## Titanium vacancies: maximum atomic spin moment and maximum gap near the Fermi level

Here we collect the maximum atomic spin moment and maximum gap near the Fermi level of 7 titanium vacancies. The values come from calculations with HSE06, run in VASP. These calculations start from structures relaxed beforehand with PBEsol.

| crystal | crystal structure | defect | max. spin moment of an atom (μB) | max. gap near the Fermi level (eV) |
|---|---|---|---|---|
| HfTiO4 | Pc | Ti vacancy, cell of 23 atoms | 0.729 | 1.701 |
| HfTi3O8 | P2 | Ti vacancy (site 1 of 3), cell of 23 atoms | 0.710 | 1.918 |
| TiO2 | Pbcn | Ti vacancy, cell of 23 atoms | 0.708 | 1.703 |
| ZrTi2Pb3O9 | Pmm2 | Ti vacancy, cell of 29 atoms | 0.696 | 1.363 |
| TiGeO4 | Cmmm | Ti vacancy, cell of 23 atoms | 0.674 | 2.399 |
| Li5TiP3 | C2/c | Ti vacancy, cell of 35 atoms | 0.516 | 0.984 |
| Rb4TiSe4 | P-43m | Ti vacancy, cell of 35 atoms | 0.501 | 2.484 |

The maximum gap near the Fermi level is largest for the Ti vacancy in Rb4TiSe4, at 2.484 eV. It is smallest for the Ti vacancy in Li5TiP3, at 0.984 eV. We find no clear link between the maximum atomic spin moment and the maximum gap near the Fermi level here.